For 9 crystals that contain lead, effective hole mass, band gap and volume per atom were calculated with r2SCAN, using the unnamed code. The results are tabulated below. Atomic masses were taken from the formulas. They are not calculation output.

| crystal | structure | hole mass (mₑ) | band gap (eV) | mean atomic mass (u) | volume per atom (Å³) |
|---|---|---|---|---|---|
| CsRb3Pb4Br12 | Pm | 1.5 | 3.230 | 108.8 | 36.667 |
| TiSnPb2O6 | Pmm2 | 0.6 | 2.715 | 67.7 | 13.241 |
| CaWPb2O6 | I4/m | 0.8 | 2.420 | 73.4 | 14.070 |
| Cs2Pb2Br3Cl3 | P-4m2 | 0.2 | 2.222 | 102.6 | 39.278 |
| Pb3O4 | P4_2/mbc | 1.2 | 1.526 | 97.9 | 18.767 |
| MgZn3Pb2Se6 | P31m | 0.5 | 1.026 | 92.4 | 27.965 |
| PbBiSbS3O3 | P1 | 1.4 | 0.796 | 75.8 | 19.912 |
| Pb2TeSe | P4/mmm | 0.1 | 0.427 | 155.2 | 32.323 |
| MgSnPb2Te4 | P2/m | 0.1 | 0.307 | 133.5 | 32.119 |

At the top of the volume per atom range is Cs2Pb2Br3Cl3 with 39.278 Å³. At the bottom is TiSnPb2O6 with 13.241 Å³. The table shows a tendency for volume per atom to follow mean atomic mass. Crystals with a higher mean atomic mass mostly have a larger volume per atom.

An exception: Pb2TeSe has a higher mean atomic mass than Cs2Pb2Br3Cl3 (155.2 u, 102.6 u), while its volume per atom of 32.323 Å³ is smaller than the 39.278 Å³ of Cs2Pb2Br3Cl3. Averaged over the 4 crystals that contain oxygen, volume per atom is 16.497 Å³. Over the remaining crystals it is 33.670 Å³.